Tabulated density, mean nearest-neighbour distance and formation energy for crystals of space group P3m1 that contain carbon

Calculated values of the density, mean nearest-neighbour distance and formation energy are given below for 10 crystals of space group P3m1 that contain carbon. They were obtained with PBEsol, using VASP 6.6.1.

```
crystal	density (g/cm³)	mean nearest-neighbour distance (Å)	formation energy (eV/atom)
V2Si3C5	3.8	1.90	0.0276
Si4GeSnC4	4.5	1.94	0.2326
Si5PbC6	5.1	1.90	0.1664
Zn3CS	5.8	2.20	0.2328
Nb2VCN2	7.6	2.16	-0.9704
SiPbC2	7.7	2.00	0.8542
HfSiSnC	7.9	2.23	0.3927
NbSnPbC	8.5	2.31	0.6883
TaNbCr2C2	9.5	2.03	-0.2985
Hf3W3Si2C4	12.8	2.27	-0.4030
```

In general, a higher density is accompanied by a larger mean nearest-neighbour distance, although the relation is not strict. The tendency does not hold for SiPbC2 and Zn3CS. Here SiPbC2 has the higher density (7.7 g/cm³, against 5.8 g/cm³ for Zn3CS), but its mean nearest-neighbour distance, 2.00 Å, is smaller than the 2.20 Å found for Zn3CS.